Listed: 10 sheets that contain vanadium, with their mean nearest-neighbour distance and work function from PBEsol calculations in GPAW 26.7.0.

```
crystal   mean nearest-neighbour distance (Å)  work function (eV)
HfVO4                                    1.97               5.990
VWS4                                     2.35               5.905
VGeSe2S2                                 2.39               5.532
VWSe2S2                                  2.39               5.599
Zr2VWS8                                  2.42               5.537
HfVSe2S2                                 2.45               5.501
ZrVSe2S2                                 2.45               5.496
VAlSe4                                   2.48               5.474
VBr3                                     2.51               5.476
ZrHfVSe6                                 2.67               5.469
```

In most cases, the crystal with the larger work function has the smaller mean nearest-neighbour distance. Counterexample: Zr2VWS8 and VGeSe2S2. Work function: 5.537 eV and 5.532 eV. Mean nearest-neighbour distance: 2.42 Å and 2.39 Å. So Zr2VWS8 has the larger work function and yet the larger mean nearest-neighbour distance. The 6 crystals that contain selenium have a mean work function of 5.512 eV, the others one of 5.727 eV. The largest work function belongs to HfVO4, at 5.990 eV. The smallest belongs to ZrHfVSe6, at 5.469 eV.